Crystals of space group Pm that contain antimony: mean nearest-neighbour distance, bulk modulus, density and formation energy

The following table holds calculated values. It gives the mean nearest-neighbour distance, bulk modulus, density and formation energy for 10 crystals of space group Pm that contain antimony. The calculations used PET-OMAD-S in UPET.

| crystal | mean nearest-neighbour distance (Å) | bulk modulus (GPa) | density (g/cm³) | formation energy (eV/atom) |
|---|---|---|---|---|
| Al5SbAsP3 | 2.405 | 71.2 | 3.1 | -0.4157 |
| Al8Sb3As2P3 | 2.438 | 64.6 | 3.6 | -0.3210 |
| Al2In4SbP5 | 2.466 | 64.3 | 4.4 | -0.2553 |
| Cu6SbAsS8 | 2.264 | 79.3 | 4.7 | -0.2464 |
| Al4Ga3In3Sb10 | 2.679 | 47.0 | 5.1 | -0.0970 |
| AlGaIn2Sb2As2 | 2.550 | 51.3 | 5.2 | -0.1737 |
| Ga3InSbAs2P | 2.461 | 58.9 | 5.3 | -0.2039 |
| AlGaIn2Sb4 | 2.693 | 44.9 | 5.4 | -0.0895 |
| Cu4BiSb3S8 | 2.325 | 58.6 | 5.6 | -0.3036 |
| Hg2BiSbAs2 | 2.823 | 24.2 | 9.1 | 0.0703 |

No crystal in the table has a density above that of Hg2BiSbAs2, which is 9.1 g/cm³. None has a density below that of Al5SbAsP3, which is 3.1 g/cm³. Where the bulk modulus is higher, the density is usually lower. Compare Cu6SbAsS8 with Al8Sb3As2P3. The bulk modulus is higher for Cu6SbAsS8 (79.3 GPa against 64.6 GPa). The density is higher for Cu6SbAsS8 (4.7 g/cm³ against 3.6 g/cm³). This runs against the tendency. The comparison of Ga3InSbAs2P with Al4Ga3In3Sb10 also runs against the tendency. The bulk modulus is 58.9 GPa for Ga3InSbAs2P and 47.0 GPa for Al4Ga3In3Sb10, so it is higher for Ga3InSbAs2P. The density is 5.3 g/cm³ for Ga3InSbAs2P and 5.1 g/cm³ for Al4Ga3In3Sb10, so it is higher for Ga3InSbAs2P. The mean density is 4.1 g/cm³ for the 4 crystals that contain phosphorus. It is 5.8 g/cm³ for all other crystals.